For 7 point defects in crystals that contain indium, the table gives the maximum atomic spin moment and maximum gap near the Fermi level obtained from LDA calculations in CP2K. All calculations start from structures previously relaxed with PBE.

| crystal | crystal structure | defect | max. spin moment of an atom (μB) | max. gap near the Fermi level (eV) |
|---|---|---|---|---|
| InHF2 | P4/mmm | 6.25% O | 0.88 | 0.35 |
| Y3In2N5 | R-3m | Pb-doped, cell of 30 atoms | 0.23 | 0.55 |
| InOF | Fddd | Zn-doped, cell of 24 atoms | 0.18 | 1.09 |
| ScAlIn2N4 | P-42m | Hg-doped, cell of 32 atoms | 0.15 | 0.82 |
| GaIn3O6 | R3 | Zn-doped, cell of 40 atoms | 0.13 | 0.84 |
| In2O3 | Ia-3 | Cd-doped, cell of 40 atoms | 0.12 | 0.57 |
| AlGaIn2O6 | R3 | Zn-doped, cell of 40 atoms | 0.10 | 1.60 |

The maximum gap near the Fermi level and the maximum atomic spin moment tend to move in opposite directions: crystals with a larger maximum gap near the Fermi level mostly show a smaller maximum atomic spin moment. The tendency does not hold for Zn-doped InOF and Cd-doped In2O3. Of the two, Zn-doped InOF has the larger maximum gap near the Fermi level (1.09 eV against 0.57 eV), while its maximum atomic spin moment is larger: 0.18 μB against 0.12 μB. The maximum gap near the Fermi level ranges from 0.35 eV for InHF2 with 6.25% O to 1.60 eV for Zn-doped AlGaIn2O6.